**Crystals that contain zinc: effective electron mass and mean nearest-neighbour distance**

Calculated values (PBEsol, VASP) of the effective electron mass and mean nearest-neighbour distance are listed for 8 crystals that contain zinc.

| crystal | electron mass (mₑ) | mean nearest-neighbour distance (Å) |
|---|---|---|
| MgV2ZnO6 (Amm2) | 1.83 | 1.82 |
| ZnAg2SiSO3 (Pc) | 0.23 | 1.94 |
| Zn3In2GeO8 (Cm) | 0.19 | 1.95 |
| Mg3Zn4O7 (R3m) | 0.23 | 1.97 |
| ZnS (P3m1) | 0.17 | 2.32 |
| Mg2Zn2SeS3 (P3m1) | 0.19 | 2.38 |
| ZnCd3Te2SeS (Pm) | 0.06 | 2.56 |
| ZnCd3TeSe3 (Amm2) | 0.06 | 2.56 |

The mean nearest-neighbour distance tends to be smaller where the effective electron mass is larger. This does not hold for Mg3Zn4O7 and Zn3In2GeO8. The effective electron mass of Mg3Zn4O7, 0.23 mₑ, exceeds the 0.19 mₑ of Zn3In2GeO8, but the mean nearest-neighbour distance of Mg3Zn4O7 is larger: 1.97 Å against 1.95 Å.